Calculated minimum optical phonon frequency and shear modulus of crystals that contain sulfur

Using MACE-MPA-0 in MACE 0.3.16, we calculated the minimum optical phonon frequency and shear modulus of 9 crystals that contain sulfur, and the results are collected in the table below. The mean atomic mass needs no calculation of this kind, as it follows from the formula alone.

| crystal | structure | min. optical phonon at Γ (cm⁻¹) | shear modulus (GPa) | mean atomic mass (u) |
|---|---|---|---|---|
| LuTiSO6 | P312 | 126.8 | 73 | 39.0 |
| SrMgS2 | R-3m | 122.3 | 33 | 44.0 |
| BPS4 | I-4 | 114.7 | 22 | 28.3 |
| ZrMoS2 | Pmm2 | 93.5 | 80 | 62.8 |
| Al2Cu2SeS3 | C2 | 70.0 | 29 | 44.5 |
| AlAgSiS4 | I-4 | 62.3 | 18 | 41.6 |
| Mg2ZnCdS4 | Cm | 52.4 | 20 | 44.3 |
| Sc2TeS2 | Immm | 48.3 | 30 | 56.3 |
| KFeSeS | Cc | 45.6 | 7 | 51.5 |

Of all the crystals here, LuTiSO6 has the highest minimum optical phonon frequency, at 126.8 cm⁻¹, and KFeSeS the lowest minimum optical phonon frequency, at 45.6 cm⁻¹. Where the shear modulus is higher, the minimum optical phonon frequency is usually higher as well. The trend is not without exceptions. The shear modulus of ZrMoS2 is higher than that of SrMgS2, 80 GPa compared with 33 GPa, but the minimum optical phonon frequency of ZrMoS2 is lower: 93.5 cm⁻¹ against 122.3 cm⁻¹.